I calculated elastic constant C11, mean nearest-neighbour distance and shear modulus for 16 crystals of two elements with PBE, using GPAW 26.7.0. The results are collected in the table below. I derived the mean atomic mass from each formula. It is not a calculated result.

| crystal | structure | mean atomic mass (u) | C11 (GPa) | mean nearest-neighbour distance (Å) | shear modulus (GPa) |
|---|---|---|---|---|---|
| K3Bi | P6_3/mmc | 81.57 | 21.2 | 3.62 | 5.93 |
| TlI | rock salt | 165.64 | 32.7 | 3.56 | 6.01 |
| BaCl2 | fluorite | 69.41 | 51.5 | 3.20 | 11.77 |
| PbCl2 | fluorite | 92.70 | 66.5 | 3.06 | 11.12 |
| RbH | rock salt | 43.24 | 24.6 | 3.02 | 8.62 |
| CdSe | rock salt | 95.69 | 103.6 | 2.86 | 27.52 |
| Pd3Ir | Cu3Au type | 127.87 | 285.9 | 2.77 | 84.18 |
| LiBr | rock salt | 43.42 | 42.9 | 2.76 | 16.08 |
| WSi2 | P6_222 | 80.00 | 423.9 | 2.58 | 147.62 |
| AlFe3 | Fm-3m | 48.63 | 186.2 | 2.49 | 59.21 |
| HgO | rock salt | 108.29 | 119.0 | 2.46 | 12.25 |
| Si2Sn | P-3m1 | 58.29 | 123.2 | 2.43 | 41.65 |
| SiGe | P3m1 | 50.36 | 155.3 | 2.41 | 54.93 |
| NiSi | P2_13 | 43.39 | 214.6 | 2.37 | 44.73 |
| Si3N4 | I-43d | 20.04 | 368.5 | 1.76 | 145.88 |
| AlH3 | Fd-3m | 7.50 | 70.4 | 1.72 | 32.27 |

On the whole, a higher shear modulus goes with a higher elastic constant C11 in this table. LiBr and PbCl2 are an exception. LiBr has the higher shear modulus (16.08 GPa against 11.12 GPa). Yet its elastic constant C11 is lower, at 42.9 GPa against 66.5 GPa. I separated the 5 crystals that contain silicon from the rest. Their mean shear modulus is 86.96 GPa, that of the rest 25.00 GPa. The highest shear modulus in the table belongs to WSi2 (147.62 GPa), the lowest to K3Bi (5.93 GPa).